## Mean nearest-neighbour distance and density of states near the Fermi level of crystals of space group Cmcm

The data set contains 10 crystals of space group Cmcm. For each, the mean nearest-neighbour distance and density of states near the Fermi level were calculated with r2SCAN, using VASP.

```
crystal  mean nearest-neighbour distance (Å)  DOS within 0.2 eV of the Fermi level (states/eV per atom)
Sr2AuC                                 2.719                                                      0.689
Ca2AuC                                 2.643                                                      0.609
YGe3                                   2.604                                                      0.292
HfNi                                   2.621                                                      0.572
Re3C                                   2.157                                                      0.250
CoHSe2                                 2.059                                                      0.282
CsHgSe                                 3.131                                                      1.133
Nb3Ru                                  2.721                                                      0.624
HfSi2                                  2.553                                                      0.222
NbSi2                                  2.515                                                      0.378
```

Within the table, the mean nearest-neighbour distance is largest for CsHgSe, at 3.131 Å, and smallest for CoHSe2, at 2.059 Å. Across the table, the density of states near the Fermi level mostly rises with the mean nearest-neighbour distance, though not in every case. HfSi2 and CoHSe2 run against the tendency: with a mean nearest-neighbour distance of 2.553 Å against 2.059 Å, HfSi2 has the larger mean nearest-neighbour distance, whereas its density of states near the Fermi level, 0.222 states/eV per atom against 0.282 states/eV per atom, is lower.